**A table of volume per atom and density for crystals that contain zinc**

This table gives calculated volume per atom and density for 8 crystals that contain zinc. The calculations used PBE and were run in the unnamed code. Mean atomic masses were taken from the formulas rather than calculated. As a rule, PBE overestimates volumes slightly and so underestimates densities slightly.

\begin{tabular}{lrrrr}
\hline
crystal & structure & volume per atom (Å³) & density (g/cm³) & mean atomic mass (u) \\
\hline
Zn2CdTe3 & P3m1 & 31.71 & 5.46 & 104.3 \\
Zn6O & P3m1 & 14.70 & 6.59 & 58.3 \\
Zn2P & I4/mmm & 15.92 & 5.62 & 53.9 \\
Zn5Be2CdHg4Te12 & P1 & 30.89 & 6.25 & 116.3 \\
ZnGeO2 & P4/mmm & 16.93 & 4.17 & 42.5 \\
SrSc3Zn & Cmmm & 31.83 & 3.00 & 57.6 \\
ZnCd3SO & P6mm & 33.53 & 3.72 & 75.1 \\
Zn2C3 & P-3m1 & 9.44 & 5.87 & 33.4 \\
\hline
\end{tabular}

As a rule, a larger volume per atom comes with a lower density here, with some exceptions. Zn5Be2CdHg4Te12 and Zn2P run the other way. The volume per atom of Zn5Be2CdHg4Te12, at 30.89 Å³, is larger than the 15.92 Å³ of Zn2P, yet the density of Zn5Be2CdHg4Te12 is higher, at 6.25 g/cm³ against 5.62 g/cm³. The mean atomic mass explains it. For Zn5Be2CdHg4Te12 it is 116.3 u, for Zn2P only 53.9 u, so Zn5Be2CdHg4Te12 ends up denser despite its larger volume per atom.